### Volume per atom and net spin moment per atom across crystals that contain manganese

For 17 crystals that contain manganese the volume per atom and net spin moment per atom were computed with PBE, using GPAW 26.7.0, and the results are listed below.

```
crystal,volume per atom (Å³),net moment per atom (μB)
MnAlCoSn (F-43m),15.2,1.1
BaSrMnSnO6 (P3m1),15.2,0.3
MnAuSb (I-4m2),22.3,0.0
VMnSb2 (P-3m1),20.2,1.1
MnFeO3 (R-3),10.0,0.2
MnCoNiGe (F-43m),12.1,1.2
MnAl9CdMo (P-6m2),16.6,0.1
RbKMnF4 (I4mm),18.0,0.7
K6MnCl8 (Fm-3m),32.5,0.3
YMnAs2 (P4/nmm),18.6,0.5
Mn2PBr (R3m),25.6,2.3
MnMo (Cmmm),13.7,0.7
KMnP (P4/nmm),25.5,0.5
YMn6Ge2Sn4 (P6/mmm),16.5,0.9
MnGaPtRu (F-43m),14.2,1.0
SrMnFeSbO6 (R3),12.1,0.8
TiMnO3 (R3c),10.9,0.0
```

The largest volume per atom in the table belongs to K6MnCl8 (32.5 Å³), and the smallest to MnFeO3 (10.0 Å³). The volume per atom does not say much about the net spin moment per atom here. The two do not follow any clear pattern. The mean volume per atom is 25.3 Å³ for the 3 crystals that contain potassium and 15.9 Å³ for all the others. A similar volume per atom does not mean a similar net spin moment per atom. Mn2PBr has 25.6 Å³ and KMnP has 25.5 Å³, yet the net spin moments per atom are 2.3 μB and 0.5 μB.